# Crystals of two elements compared by density of states near the Fermi level and Fermi velocity

VASP calculations with HSE06 give the density of states near the Fermi level and Fermi velocity of the 7 crystals of two elements listed here. All crystal structures had been relaxed with r2SCAN prior to these calculations. Mean atomic masses derive from the chemical formulas, not from the calculations.

```
crystal   structure  mean atomic mass (u)  DOS within 0.2 eV of the Fermi level (states/eV per atom)  mean Fermi velocity (×10⁵ m/s)
TaAl           Cmmm                103.97                                                        0.3                            7.31
GaRu3    Cu3Au type                 93.23                                                        0.7                            5.89
NbS       NiAs type                 62.48                                                        0.5                            7.30
NbAl           Cmmm                 59.94                                                        0.3                            7.18
MoN       NiAs type                 54.98                                                        0.4                            8.94
NbC         WC type                 52.46                                                        0.6                            5.28
NbB2         P6/mmm                 38.18                                                        0.3                           10.04
```

A higher density of states near the Fermi level tends to go with a lower Fermi velocity. An exception is MoN: its density of states near the Fermi level is higher than that of NbAl (0.4 states/eV per atom against 0.3 states/eV per atom), yet its Fermi velocity is higher (8.94 ×10⁵ m/s against 7.18 ×10⁵ m/s).